The formation energy and effective hole mass of crystals that contain vanadium as calculated

Listed here are the formation energy and effective hole mass of 8 crystals that contain vanadium, each value calculated with r2SCAN in GPAW.

| crystal | formation energy (eV/atom) | hole mass (mₑ) |
|---|---|---|
| Ta3VSe10 (Amm2) | -0.47 | 0.71 |
| VCu3Se2S2 (Cmm2) | -0.66 | 0.63 |
| K4NbVAg2S8 (F222) | -1.17 | 1.50 |
| V2MoO8 (Cmm2) | -2.27 | 1.95 |
| V4WMoO16 (C2) | -2.31 | 1.89 |
| Nb2VSbO10 (Pm) | -2.36 | 2.16 |
| Cs2BaV4O12 (P4/mmm) | -2.67 | 2.88 |
| Cs2SrV4O12 (P4/mmm) | -2.67 | 2.85 |

As a rule, the effective hole mass falls as the formation energy rises in this table, though not in every case. One deviation concerns Ta3VSe10 and VCu3Se2S2: with -0.47 eV/atom against -0.66 eV/atom, Ta3VSe10 has the higher formation energy, yet its effective hole mass, 0.71 mₑ, is larger than the 0.63 mₑ of VCu3Se2S2. A mean effective hole mass of 2.35 mₑ is found for the 5 crystals that contain oxygen, against 0.95 mₑ for the remaining ones.